Crystals of space group C2/m that contain palladium: formation energy and shear modulus

This entry lists 11 crystals of space group C2/m that contain palladium together with their formation energy and shear modulus, which I obtained from PET-OMat-S calculations in UPET 0.3.1. I did not calculate the mean atomic mass. It comes from the chemical formula alone.

| crystal | formation energy (eV/atom) | mean atomic mass (u) | shear modulus (GPa) |
|---|---|---|---|
| Ni7Pd | 0.025 | 64.66 | 85 |
| FeCo2Pd2 | 0.024 | 77.31 | 57 |
| NiPd | 0.021 | 82.56 | 57 |
| FeNi4Pd2 | 0.008 | 71.92 | 76 |
| Pd3Pt2 | -0.042 | 141.88 | 41 |
| Au4Pd | -0.077 | 178.86 | 20 |
| NaLiPd6 | -0.125 | 83.56 | 37 |
| HgPdPtTe3 | -0.355 | 147.48 | 18 |
| AuPd3Sn4 | -0.427 | 123.88 | 18 |
| K4NiPdAs4 | -0.443 | 62.12 | 11 |
| Li4NiPdAs4 | -0.481 | 49.26 | 21 |

Crystals with a higher formation energy mostly have a higher shear modulus as well, though not without exceptions. An exception I find is HgPdPtTe3, whose formation energy (-0.355 eV/atom) is higher than that of Li4NiPdAs4 (-0.481 eV/atom) while its shear modulus (18 GPa) is lower than that of Li4NiPdAs4 (21 GPa). The shear modulus ranges from 11 GPa for K4NiPdAs4 to 85 GPa for Ni7Pd.